**Crystals of space group C2/m, calculated bulk modulus, Young's modulus, transverse speed of sound and formation energy**

For 18 crystals of space group C2/m, bulk modulus, Young's modulus, transverse speed of sound and formation energy were calculated with SevenNet-0 using SevenNet. The results are listed below.

| crystal | bulk modulus (GPa) | Young's modulus (GPa) | transverse speed of sound (km/s) | formation energy (eV/atom) |
|---|---|---|---|---|
| Al8Co3 | 124.96 | 79.06 | 2.529 | -0.33 |
| Ba2Cu3AgO4 | 61.91 | 58.78 | 1.916 | -1.33 |
| Y6ScInN8 | 156.74 | 210.64 | 3.750 | -1.50 |
| Co3Pd2 | 169.42 | 108.31 | 1.976 | 0.07 |
| Lu2AlGaO6 | 165.26 | 212.86 | 3.208 | -2.97 |
| AgAu3Pd2 | 131.14 | 63.11 | 1.229 | -0.07 |
| Zr2Hf2NbN5 | 289.90 | 257.54 | 3.110 | -1.62 |
| Bi4SbIO4 | 32.85 | 46.69 | 1.455 | -0.84 |
| Cu2PtRh | 200.41 | 153.70 | 2.082 | -0.06 |
| HfZn3Al2Ga | 77.95 | 79.24 | 2.149 | -0.15 |
| ZrHfN2 | 258.32 | 281.08 | 3.216 | -1.72 |
| Cs2CuAuO2 | 15.92 | 17.82 | 1.132 | -0.94 |
| Hf5NbN6 | 300.50 | 237.99 | 2.615 | -1.67 |
| YSc2InN4 | 169.11 | 223.49 | 3.905 | -1.35 |
| HfGeO4 | 142.50 | 111.59 | 2.474 | -2.57 |
| SrCa4O5 | 95.94 | 157.30 | 4.181 | -2.93 |
| TaCd2N3 | 112.45 | 67.29 | 1.585 | -0.17 |
| In4SiO8 | 101.35 | 117.39 | 2.794 | -1.70 |

Crystals with a higher transverse speed of sound mostly have a lower formation energy. Cu2PtRh and Cs2CuAuO2 do not fit this pattern. Transverse speed of sound is higher for Cu2PtRh (2.082 km/s against 1.132 km/s), while its formation energy is higher (-0.06 eV/atom against -0.94 eV/atom). YSc2InN4 and HfGeO4 also break the tendency. YSc2InN4 has the higher transverse speed of sound of the two, 3.905 km/s against 2.474 km/s, but its formation energy of -1.35 eV/atom is higher than the -2.57 eV/atom of HfGeO4. Lu2AlGaO6 (transverse speed of sound 3.208 km/s, formation energy -2.97 eV/atom) and ZrHfN2 (transverse speed of sound 3.216 km/s, formation energy -1.72 eV/atom) match closely in transverse speed of sound but not in formation energy. Averaged over the 7 crystals that contain oxygen, formation energy is -1.90 eV/atom. Over the other crystals it is -0.78 eV/atom. Formation energy is highest for Co3Pd2 (0.07 eV/atom) and lowest for Lu2AlGaO6 (-2.97 eV/atom).